Crystals of two elements: band gaps

For 13 crystals of two elements, the band gaps were calculated with LDA using GPAW with local orbitals, and the results are collected below. All calculations start from structures that had already been relaxed with r2SCAN+D3(BJ). The mean atomic mass needs no calculation, since the formula alone fixes it. Band gaps calculated with LDA are usually smaller than measured ones.

\begin{tabular}{lrrr}
\hline
crystal & structure & band gap (eV) & mean atomic mass (u) \\
\hline
NbS2 & R3m & 0.00 & 52.3 \\
TaTe2 & C2/m & 0.00 & 145.4 \\
TiTe2 & P6\_3/mmc & 0.00 & 101.0 \\
LiC12 & P6/mmm & 0.00 & 11.6 \\
TiCl3 & R-3 & 0.00 & 38.6 \\
TiTe2 & Pa-3 & 0.00 & 101.0 \\
TiS3 & P2\_1/m & 0.17 & 36.0 \\
InSe & P-6m2 & 0.18 & 96.9 \\
InS & R3m & 0.59 & 73.4 \\
GaSe & P-6m2 & 0.74 & 74.3 \\
WS3 & P4/ncc & 0.95 & 70.0 \\
As2S3 & Pnma & 1.03 & 49.2 \\
SnS2 & Ibam & 1.95 & 60.9 \\
\hline
\end{tabular}

No clear link between the mean atomic mass and the band gap shows up in these results.